Calculations with rev-vdW-DF2 in CP2K 2026.2 give the Debye temperature, effective hole mass and effective electron mass of 6 crystals that contain antimony, collected in the table.

| crystal | structure | elastic Debye temperature (K) | hole mass (mₑ) | electron mass (mₑ) |
|---|---|---|---|---|
| Al2In2SbP3 | Amm2 | 319.6 | 0.2 | 0.09 |
| BaLiSb | P-6m2 | 223.7 | 0.2 | 0.13 |
| ScPtSb | half-Heusler | 286.8 | 0.2 | 0.15 |
| BaMg2Sb2 | P-3m1 | 242.7 | 0.2 | 0.28 |
| K2Pb2SbP | P3m1 | 157.7 | 0.3 | 0.34 |
| K2Sn2SbP | P3m1 | 204.6 | 0.3 | 0.52 |

The highest Debye temperature belongs to Al2In2SbP3 (319.6 K), the lowest to K2Pb2SbP (157.7 K). Crystals with a higher Debye temperature tend to have a smaller effective hole mass.